Calculated Poisson's ratio, Debye temperature and mean nearest-neighbour distance for crystals of four elements

This entry records Poisson's ratio, Debye temperature and mean nearest-neighbour distance of 12 crystals of four elements. The values were calculated with PBEsol, using VASP 6.6.1.

```
crystal             Poisson's ratio  elastic Debye temperature (K)  mean nearest-neighbour distance (Å)
LaYB4C4 (P4/m)               0.2208                          741.2                                 1.77
Nb2WCN2 (Amm2)               0.2220                          715.5                                 2.19
YMgNO (P4/mmm)               0.2055                          698.2                                 2.25
Ba2ZrTaO6 (Fm-3m)            0.2763                          481.9                                 2.21
Ba2SbPO6 (Fm-3m)             0.2848                          480.0                                 2.03
Al3Ga2As3P2 (Cm)             0.2602                          398.6                                 2.39
Zn4TeSeS2 (Pm)               0.3054                          287.1                                 2.37
GaIn2As2P (Cm)               0.2780                          283.2                                 2.46
AlInAg2Te4 (I-4)             0.3485                          176.4                                 2.69
RbSn2AsBr2 (P-6m2)           0.3184                          172.0                                 3.11
In4GeBi2Te (I-42m)           0.3141                          162.5                                 2.74
CsSrBrCl2 (P4mm)             0.3092                          158.2                                 3.00
```

The highest Poisson's ratio was found for AlInAg2Te4, at 0.3485. The lowest Poisson's ratio was that of YMgNO, at 0.2055. A tendency showed between Poisson's ratio and Debye temperature: as one rose, the other mostly fell. AlInAg2Te4 and CsSrBrCl2 did not fit the tendency. AlInAg2Te4 had the higher Poisson's ratio, 0.3485 against 0.3092, and still the higher Debye temperature, 176.4 K against 158.2 K.